**Table of mean nearest-neighbour distance, maximum atomic spin moment, surface energy and work function: films that contain iron**

This table holds calculated mean nearest-neighbour distance, maximum atomic spin moment, surface energy and work function for 6 films that contain iron. The method is PBEsol, and the program is Quantum ESPRESSO.

| crystal | crystal structure | film | mean nearest-neighbour distance (Å) | max. spin moment of an atom (μB) | surface energy (J/m²) | work function (eV) |
|---|---|---|---|---|---|---|
| FeCo(100) | Cmmm | 8.4 Å | 2.362 | 2.867 | 2.9 | 4.2 |
| MgFeF4(100) | Cmmm | 10.0 Å | 1.977 | 3.449 | 0.6 | 5.2 |
| Fe2Co5(100) | C2/m | 8.1 Å | 2.372 | 2.788 | 2.7 | 4.6 |
| Fe2B(101) | I4/mcm | 6.4 Å | 2.049 | 2.408 | 3.1 | 4.4 |
| MnFe2Ni3(110) | Pmmm | 6.1 Å | 2.431 | 3.443 | 2.4 | 4.9 |
| FeRh(110) | CsCl type | 12.6 Å | 2.539 | 3.233 | 2.2 | 4.9 |

Of all entries, MgFeF4(100) has the largest maximum atomic spin moment (3.449 μB) and Fe2B(101) the smallest (2.408 μB). As surface energy rises, maximum atomic spin moment mostly falls. Compare FeCo(100) with Fe2Co5(100). With 2.9 J/m², FeCo(100) has the higher surface energy (against 2.7 J/m²), yet its maximum atomic spin moment of 2.867 μB is larger than the 2.788 μB of Fe2Co5(100).